**The c-axis phonon-limited resistivity at 300 K and Drude plasma energy of crystals of three elements**

Calculations with r2SCAN in the unnamed code gave the c-axis phonon-limited resistivity at 300 K and Drude plasma energy of 14 crystals of three elements. The table below shows the results.

| crystal | c-axis phonon-limited resistivity at 300 K (μΩ cm) | Drude plasma energy (eV) |
|---|---|---|
| TaSiP (P4/nmm) | 54.35 | 2.61 |
| Ti2AlN (R-3m) | 23.10 | 3.76 |
| Ti2GaN (R3m) | 44.33 | 3.76 |
| HfV2C3 (P-3m1) | 76.25 | 3.82 |
| HfTaN2 (P-6m2) | 18.07 | 4.47 |
| TiAl2Ag (P4/mmm) | 28.76 | 4.53 |
| TiTaCu (P4/nmm) | 63.00 | 5.22 |
| HfRu2Si2 (I4/mmm) | 14.11 | 5.24 |
| CaCu2Ge2 (I4/mmm) | 7.26 | 6.00 |
| AlNiCu (P3m1) | 6.22 | 6.05 |
| LuZrN2 (R-3m) | 14.39 | 6.38 |
| InAg2Au (P-6m2) | 8.07 | 7.23 |
| Rh2WMo (P4/mmm) | 7.82 | 7.23 |
| InAgAu2 (I-4m2) | 11.11 | 7.65 |

The Drude plasma energy ranges from 2.61 eV for TaSiP to 7.65 eV for InAgAu2. Most crystals with a higher Drude plasma energy show a lower c-axis phonon-limited resistivity at 300 K. The tendency does not hold for TiTaCu and Ti2AlN. The Drude plasma energy of TiTaCu is higher: 5.22 eV against 3.76 eV. But its c-axis phonon-limited resistivity at 300 K is higher: 63.00 μΩ cm against 23.10 μΩ cm. InAgAu2 is another exception. Its Drude plasma energy of 7.65 eV is higher than that of AlNiCu (6.05 eV), yet its c-axis phonon-limited resistivity at 300 K of 11.11 μΩ cm is higher than the 6.22 μΩ cm of AlNiCu.